For 8 crystals with the wurtzite structure, I calculated the minimum direct gaps with HSE03 in VASP, and the results are in the table below. For the geometries, I used structures relaxed with r2SCAN. The average atomic mass column needs no calculation beyond the formula itself.

| crystal | mean atomic mass (u) | minimum direct gap (eV) |
|---|---|---|
| InSb | 118 | 0.176 |
| InAs | 95 | 0.272 |
| InP | 73 | 1.271 |
| ZnSe | 72 | 2.274 |
| SnC | 65 | 1.594 |
| InN | 64 | 0.505 |
| GeC | 42 | 3.777 |
| BP | 21 | 3.432 |

Broadly speaking, a crystal with a higher mean atomic mass has a smaller minimum direct gap, but the pattern is not strict. Against this, ZnSe has a higher mean atomic mass than InN (72 u against 64 u), while its minimum direct gap is larger: 2.274 eV against 0.505 eV. The largest minimum direct gap belongs to GeC (3.777 eV), while InSb has the smallest (0.176 eV).